# Volume per atom, lattice parameter c and minimum direct gap for a set of crystals of space group P-4m2 that contain sulfur

The table lists the volume per atom, lattice parameter c and minimum direct gap of 8 crystals of space group P-4m2 that contain sulfur, calculated with AM05 in SIESTA 5.4.2.

```
crystal  volume per atom (Å³)   c (Å)  minimum direct gap (eV)
Pb2SeS                   37.7  6.6883                    0.949
Cd2TeS                   29.2  6.1329                    0.637
Mg2TeS                   28.3  6.0323                    1.995
Cd2SeS                   26.3  5.9421                    0.938
Mg2SeS                   25.0  5.8331                    2.900
CdZnS2                   22.4  5.6965                    1.598
Zn2TeS                   23.4  5.6849                    1.218
Be2TeS                   17.8  5.1985                    1.740
```

- The volume per atom ranges from 17.8 Å³ for Be2TeS to 37.7 Å³ for Pb2SeS.
- Crystals with a larger volume per atom tend to have a larger lattice parameter c, although not without exception.
- Zn2TeS and CdZnS2 do not follow this trend. Zn2TeS has the larger volume per atom (23.4 Å³ against 22.4 Å³), but its lattice parameter c is smaller (5.6849 Å against 5.6965 Å).
- The mean volume per atom is 29.7 Å³ over the 3 entries that contain selenium and 24.2 Å³ over all other entries.